## Table of point defects in crystals that contain gold with change in volume per atom and density of states near the Fermi level

For 8 point defects in crystals that contain gold I calculated the change in volume per atom and density of states near the Fermi level with r2SCAN, using the unnamed code, and collected the results in the table below.

| crystal | crystal structure | defect | change in volume (%) | DOS within 0.4 eV of the Fermi level (states/eV per atom) |
|---|---|---|---|---|
| MgAu2Sn2Pb | R3m | 25% Ge | -2.350 | 0.39 |
| CuAu5Sn6 | P-3m1 | 6.67% Zn | -0.185 | 0.32 |
| TiAu | P4/nmm | Ag-doped, cell of 32 atoms | -0.020 | 0.53 |
| In2NiAu | C2/m | 11.1% Pt | 1.000 | 0.38 |
| NiAuSn6Bi2 | C2 | 5.56% In | -0.078 | 0.42 |
| Au5Sn | R32 | Be-doped, cell of 24 atoms | -0.192 | 0.28 |
| Ta3Au | Pm-3n | W-doped, cell of 32 atoms | -0.398 | 1.05 |
| AuSn | NiAs type | Zr-doped, cell of 32 atoms | -0.213 | 0.40 |

Sorting by density of states near the Fermi level doesn't put the change in volume per atom values in any recognisable order for this table. In this set, W-doped Ta3Au has the highest density of states near the Fermi level, 1.05 states/eV per atom, and Be-doped Au5Sn the lowest, 0.28 states/eV per atom.